# Calculated density, volume per atom and band gap for crystals of space group Cm that contain sulfur

The density, volume per atom and band gap of 10 crystals of space group Cm that contain sulfur were computed at the rev-vdW-DF2 level with VASP. The table below collects the results.

\begin{tabular}{lrrr}
\hline
crystal & density (g/cm³) & volume per atom (Å³) & band gap (eV) \\
\hline
TaW3Se3S5 & 8.117 & 19.26 & 0.000 \\
ZrHf2Te5S & 7.126 & 28.96 & 0.000 \\
Hf2TeSeS2 & 6.892 & 25.21 & 0.000 \\
TaWMo2S8 & 6.239 & 18.04 & 0.000 \\
NbWS4 & 6.092 & 18.40 & 0.000 \\
Te3CS & 5.881 & 24.11 & 0.000 \\
GaSb3Te2SeS3 & 5.410 & 26.56 & 0.266 \\
GaSb3Te2S4 & 5.232 & 25.98 & 0.466 \\
GaInS2 & 4.653 & 22.19 & 1.340 \\
Al8Te2Se3S3 & 3.279 & 25.46 & 1.122 \\
\hline
\end{tabular}

Density and band gap tended to move in opposite directions: where the density was higher, the band gap was mostly smaller. One exception was GaInS2: its density was higher than that of Al8Te2Se3S3 (4.653 g/cm³ against 3.279 g/cm³), yet its band gap was larger (1.340 eV against 1.122 eV).

The 3 crystals that contain tungsten had a mean density of 6.816 g/cm³, the others one of 5.496 g/cm³. Of all entries, the density of TaW3Se3S5 was highest (8.117 g/cm³), and that of Al8Te2Se3S3 was lowest (3.279 g/cm³).